### Crystals with the antifluorite structure: Debye temperature, volume per atom, elastic constant C44 and longitudinal speed of sound

The following table gives Debye temperature, volume per atom, elastic constant C44 and longitudinal speed of sound for 7 crystals with the antifluorite structure. These are calculated values, obtained with VASP 6.6.1 at the optB88-vdW level.

```
crystal,elastic Debye temperature (K),volume per atom (Å³),C44 (GPa),longitudinal speed of sound (km/s)
Li2Te,273.01,23.04,21.6,3.91
Ga2Au,154.73,20.00,18.7,3.04
Al2Au,282.88,18.50,48.2,4.52
Li2Se,385.56,18.06,28.7,4.98
Li2S,596.87,15.48,34.6,7.27
Al2Co,468.09,14.98,47.3,6.63
Li2O,962.95,8.22,59.5,9.38
```

- There is a general tendency for the volume per atom to be smaller where the Debye temperature is higher.
- Compare Li2Te with Ga2Au: Debye temperature 273.01 K against 154.73 K, volume per atom 23.04 Å³ against 20.00 Å³. Here the higher Debye temperature comes with a larger volume per atom, contrary to the tendency.
- The largest volume per atom belongs to Li2Te (23.04 Å³) and the smallest to Li2O (8.22 Å³).
- Going down the group, with only one element changing, the volume per atom rises at each step: Li2O 8.22 Å³, Li2S 15.48 Å³, Li2Se 18.06 Å³, Li2Te 23.04 Å³.